Films with (100) faces that contain silicon: calculated work function, density of states near the Fermi level and surface energy

Using r2SCAN in GPAW, we calculate the work function, density of states near the Fermi level and surface energy for each of 8 films with (100) faces that contain silicon. The table shows the values.

```
crystal         crystal structure    film  work function (eV)  DOS within 0.2 eV of the Fermi level (states/eV per atom)  surface energy (J/m²)
Si7C(100)                    C2/m   3.7 Å                 4.8                                                      0.399                  0.530
Cd3Os4Si3(100)               C2/m   7.0 Å                 3.9                                                      0.747                  1.399
ZrTiSi3Ge(100)                 C2   8.7 Å                 4.1                                                      0.447                  1.515
TiSi(100)                    Cmmm   5.4 Å                 3.9                                                      0.821                  1.669
CoNiSi2(100)                 P2_1  13.2 Å                 5.0                                                      0.303                  1.882
LaOs2Si2(100)              I4/mmm   6.3 Å                 4.1                                                      0.747                  2.295
HfSi(100)                    Pnma  13.7 Å                 2.7                                                      0.435                  2.615
Mo2SiC(100)                Pmn2_1   8.9 Å                 4.4                                                      0.697                  2.661
```

- Of all entries, Mo2SiC(100) shows the highest surface energy (2.661 J/m²) and Si7C(100) the lowest surface energy (0.530 J/m²).
- Sorting by surface energy leaves the work function without a clear pattern.
- With almost equal surface energy, 2.615 J/m² for HfSi(100) and 2.661 J/m² for Mo2SiC(100), the two crystals still differ clearly in work function (2.7 eV and 4.4 eV).